A look at band gaps in crystals of space group Cc

Calculations with PBEsol, run in GPAW 26.7.0, supplied the band gaps of the 9 crystals of space group Cc collected in the table below. Before these calculations, the crystal structures had been relaxed with a different method, r2SCAN. Unlike the other columns, the mean atomic mass needs no calculation of this kind, since it comes straight from the formula.

```
crystal	mean atomic mass (u)	band gap (eV)
AlGa2As3	65.20	0.917
Cu2HgPbSeS3	88.75	0.000
AlGa2P3	43.23	1.577
MgZn2S3	41.87	2.373
InP3O9	27.06	4.680
MgCd2Se3	81.01	1.078
Ga2Se3	75.27	1.062
Nb2AsP	72.93	0.000
TaNb3P4	72.95	0.000
```

Broadly speaking, a larger band gap goes hand in hand with a lower mean atomic mass in this table. The trend does not always hold. MgCd2Se3 has a larger band gap than Nb2AsP (1.078 eV against 0.000 eV), yet its mean atomic mass is higher: 81.01 u compared with 72.93 u.